Crystals of space group Pmm2: volume per atom and formation energy

VASP calculations with r2SCAN+rVV10 gave the volume per atom and formation energy of the 10 crystals of space group Pmm2 tabulated below. Calculations of this kind do not show whether all of these crystals can be made. Some exist only on paper.

| crystal | volume per atom (Å³) | formation energy (eV/atom) |
|---|---|---|
| NbW3Te8 | 26.1 | -0.1877 |
| Cr2SI2O | 23.2 | -1.1373 |
| SiGe | 21.3 | 0.0204 |
| Cr2SBr2O | 20.2 | -1.3403 |
| Cr2SCl2O | 18.1 | -1.4707 |
| Nb3AlPtMo3 | 16.3 | -0.2460 |
| SiPbC2 | 15.7 | 0.8729 |
| MgGe3Sn2O6 | 15.3 | -1.4725 |
| Si7C9 | 13.2 | 0.7972 |
| YSc2AlN4 | 11.6 | -1.8506 |

In this table, the formation energy does not follow the volume per atom in any clear way. Averaged over the 3 crystals that contain silicon, the formation energy is 0.5635 eV/atom. Over the others it is -1.1007 eV/atom. Down the group, the formation energy increases step by step: Cr2SCl2O -1.4707 eV/atom, Cr2SBr2O -1.3403 eV/atom, Cr2SI2O -1.1373 eV/atom. SiPbC2 has the highest formation energy in the table (0.8729 eV/atom), YSc2AlN4 the lowest formation energy (-1.8506 eV/atom).